Layer spacing, energy above the bulk and ionisation energy in a set of sheets that contain germanium

This table holds calculated layer spacing, energy above the bulk and ionisation energy for 6 sheets that contain germanium. The method was PBE+D3(BJ), run in the unnamed code.

```
crystal         form  layer spacing (Å)  energy above the bulk (J/m²)  ionisation energy (eV)
ZrGeTe4     2 layers              7.858                           0.6                     4.6
GeP         2 layers              6.017                           0.6                     4.9
Cr2SiGeTe6  3 layers              6.663                           0.4                     4.9
GeAsSe      3 layers              5.810                           0.4                     5.5
GeSn2Se6    3 layers              6.028                           0.4                     5.8
Y2GeI2      3 layers             10.474                           0.3                     4.5
```

Compare the ionisation energy with the layer spacing. In most cases the crystal whose ionisation energy is higher has the smaller layer spacing. GeSn2Se6 and GeP break the pattern. With 5.8 eV against 4.9 eV, GeSn2Se6 has the higher ionisation energy. Its layer spacing of 6.028 Å is larger than the 6.017 Å of GeP. The highest ionisation energy belongs to GeSn2Se6, with 5.8 eV. The lowest ionisation energy belongs to Y2GeI2, with 4.5 eV.